Calculated density, minimum optical phonon frequency and maximum zone-centre phonon frequency without LO shift of crystals of space group P4/mmm that contain iron

The table below gives the density, minimum optical phonon frequency and maximum zone-centre phonon frequency without LO shift of 9 crystals of space group P4/mmm that contain iron, as calculated with PBE in the unnamed plane-wave code.

| crystal | density (g/cm³) | min. optical phonon at Γ (cm⁻¹) | max. phonon at Γ, no LO shift (cm⁻¹) |
|---|---|---|---|
| MnFeW2 | 14.62 | 112 | 183.1 |
| Fe2CoPd | 9.04 | 114 | 252.1 |
| Ta2MnFe | 13.68 | 98 | 265.1 |
| Nb2MnFe | 8.55 | 123 | 268.3 |
| ZnFe2Co | 8.17 | 163 | 279.4 |
| AlGaFe2 | 7.21 | 204 | 313.3 |
| MnFe6Co | 8.20 | 175 | 319.4 |
| Fe2CoSi | 7.39 | 158 | 342.2 |
| AlFe2Co | 6.88 | 188 | 356.1 |

Of the crystals in the table, MnFeW2 has the highest density, at 14.62 g/cm³, and AlFe2Co the lowest, at 6.88 g/cm³. As a rule, the minimum optical phonon frequency and the density move in opposite directions in this table, although individual crystals may depart from this. Compare MnFe6Co and Fe2CoSi: the minimum optical phonon frequency is higher for MnFe6Co (175 cm⁻¹ against 158 cm⁻¹), whereas the density of MnFe6Co is higher (8.20 g/cm³ against 7.39 g/cm³). This does not follow the tendency. With respect to minimum optical phonon frequency, MnFeW2 and Fe2CoPd are almost alike, at 112 cm⁻¹ and 114 cm⁻¹. With respect to density, they are not: 14.62 g/cm³ against 9.04 g/cm³. The 4 crystals that contain manganese have a mean density of 11.26 g/cm³, while the remaining crystals have a mean of 7.74 g/cm³.

Densities obtained with PBE are usually slightly too low, because the calculated volumes exceed the measured ones by a small amount.